# Table of ionisation energy, electron affinity and minimum direct gap, films with (100) faces that contain sulfur

Here are ionisation energy, electron affinity and minimum direct gap of 8 films with (100) faces that contain sulfur. Every number comes from a HISS calculation in the unnamed plane-wave code. The structures had been relaxed with HSE06 beforehand.

```
crystal          crystal structure    film  ionisation energy (eV)  electron affinity (eV)  minimum direct gap (eV)
InAg2BS4(100)                  I-4  11.1 Å                    5.97                     3.3                      2.9
AlAgHg2S4(100)               I-42m  11.5 Å                    7.45                     4.7                      2.8
SrS3(100)                     Aea2  13.5 Å                    5.41                     2.7                      2.7
Ag3AsS4(100)                Pmn2_1   7.7 Å                    6.87                     3.7                      3.2
GaAg2BS4(100)                  I-4  11.0 Å                    6.65                     4.1                      2.7
Cd3Hg2SeS4(100)              I-4m2   4.2 Å                    6.29                     3.7                      2.6
BeAg2SnS4(100)                 I-4   8.4 Å                    6.10                     3.3                      2.8
CdHg2Se2S(100)              Cmc2_1  12.8 Å                    6.47                     4.6                      1.9
```

The ionisation energy of AlAgHg2S4(100) is the highest in the set (7.45 eV), and that of SrS3(100) is the lowest (5.41 eV). There is a positive tendency between electron affinity and ionisation energy. Where the electron affinity is larger, the ionisation energy is mostly higher too. The tendency breaks for CdHg2Se2S(100) and Ag3AsS4(100). Although the electron affinity of CdHg2Se2S(100) (4.6 eV) is larger than that of Ag3AsS4(100) (3.7 eV), the ionisation energy of CdHg2Se2S(100) (6.47 eV) is lower than that of Ag3AsS4(100) (6.87 eV). For the 5 entries that contain silver, the average ionisation energy comes to 6.61 eV, and for the remainder to 6.06 eV.